**Crystals that contain phosphorus and their calculated basal-plane product of resistivity and mean free path, basal-plane Drude plasma energy and mean nearest-neighbour distance**

The following table reports calculated values of the basal-plane product of resistivity and mean free path, basal-plane Drude plasma energy and mean nearest-neighbour distance for 13 crystals that contain phosphorus, obtained at the PBE level in VASP.

```
crystal           basal-plane product of resistivity and mean free path (×10⁻¹⁶ Ω m²)  basal-plane Drude plasma energy (eV)  mean nearest-neighbour distance (Å)
AlP2 (P6/mmm)                                                                     4.9                                  11.6                                2.533
SnP (I4mm)                                                                        9.0                                   8.5                                2.637
SrCo2P2 (I4/mmm)                                                                 10.4                                   4.5                                2.411
VWPC (R3m)                                                                       10.9                                   4.3                                2.193
BaRh2P2 (I4/mmm)                                                                 12.3                                   4.3                                2.566
SrRh2P2 (I4/mmm)                                                                 12.8                                   4.3                                2.544
TaWMoP3 (R3)                                                                     13.5                                   4.2                                2.481
CaPd2P2 (I4/mmm)                                                                 16.5                                   4.3                                2.499
YNi2P2 (I4/mmm)                                                                  17.4                                   3.9                                2.416
YAg2P2 (I4/mmm)                                                                  18.0                                   4.3                                2.631
TaMnMoP3 (R3)                                                                    19.4                                   2.9                                2.415
LaRu2P2 (I4/mmm)                                                                 19.6                                   3.7                                2.518
YAu2P2 (I4/mmm)                                                                  20.7                                   4.0                                2.622
```

In most of these crystals a higher basal-plane Drude plasma energy is matched by a smaller basal-plane product of resistivity and mean free path, although this holds as a tendency rather than a rule. One pair that goes against it is YAg2P2 and TaWMoP3. Although YAg2P2 has the higher basal-plane Drude plasma energy, 4.3 eV compared with 4.2 eV, its basal-plane product of resistivity and mean free path of 18.0 ×10⁻¹⁶ Ω m² is larger than the 13.5 ×10⁻¹⁶ Ω m² of TaWMoP3. The highest basal-plane Drude plasma energy in the set belongs to AlP2 (11.6 eV), and the lowest to TaMnMoP3 (2.9 eV). Some of the crystals considered here exist only on paper, and calculations of this kind do not reveal whether all of them can be made.